Values of maximum zone-centre phonon frequency without LO shift, volume per atom and minimum optical phonon frequency for 8 crystals that contain niobium follow. They were calculated with r2SCAN in the unnamed plane-wave code. The formula alone gives the mean atomic mass. It is not a calculated result.

```
crystal	structure	mean atomic mass (u)	max. phonon at Γ, no LO shift (cm⁻¹)	volume per atom (Å³)	min. optical phonon at Γ (cm⁻¹)
TaNbO5	Pm	50.6	839	13.800	-190.30
LuNbO4	C2/m	55.3	859	14.783	36.59
NbAl6W	P4/mmm	54.8	379	15.308	125.62
NbAl2Ni	Heusler	51.4	329	14.316	144.45
TaNbP2	Imm2	84.0	400	15.855	159.39
Ti2NbPt	Heusler	95.9	245	15.873	165.70
NbVC	P3m1	52.0	633	12.497	180.56
TiNbC2	I4_1/amd	41.2	627	10.713	225.69
```

The largest volume per atom belongs to Ti2NbPt, at 15.873 Å³. The smallest volume per atom belongs to TiNbC2, at 10.713 Å³. Crystals with a larger volume per atom mostly have a higher mean atomic mass. TaNbO5 is an exception: its volume per atom is larger than that of NbVC (13.800 Å³ against 12.497 Å³), yet its mean atomic mass is lower (50.6 u against 52.0 u). In the table, a negative value stands for an imaginary frequency. Such a frequency shows that the structure is unstable in the given form.